## Crystals of space group Cmm2 that contain silicon: density and volume per atom

The table lists the density and volume per atom of 11 crystals of space group Cmm2 that contain silicon, calculated with PBEsol in GPAW.

```
crystal     density (g/cm³)  volume per atom (Å³)
SiGeSn2O8              6.25                  10.3
Si5C3                  2.99                  12.2
TaWMo2Si8              7.94                  13.6
Si2GeC                 3.90                  15.0
Si5Sn2C                4.01                  20.2
SiGeSn2S8              3.96                  20.8
SiGe7                  4.94                  22.5
Si5GeSn2               3.96                  23.6
SiGeSn2Se8             5.44                  24.7
Si4GeSn3               4.44                  25.3
Si7Sn9                 4.75                  27.6
```

The largest volume per atom in the table belongs to Si7Sn9, at 27.6 Å³. The smallest volume per atom belongs to SiGeSn2O8, at 10.3 Å³. Within this set, the density does not follow the volume per atom in any clear way. Dividing the mean atomic mass by the volume per atom gives the density. In units of u and Å³, a factor of 1.6605 is needed to express it in g/cm³.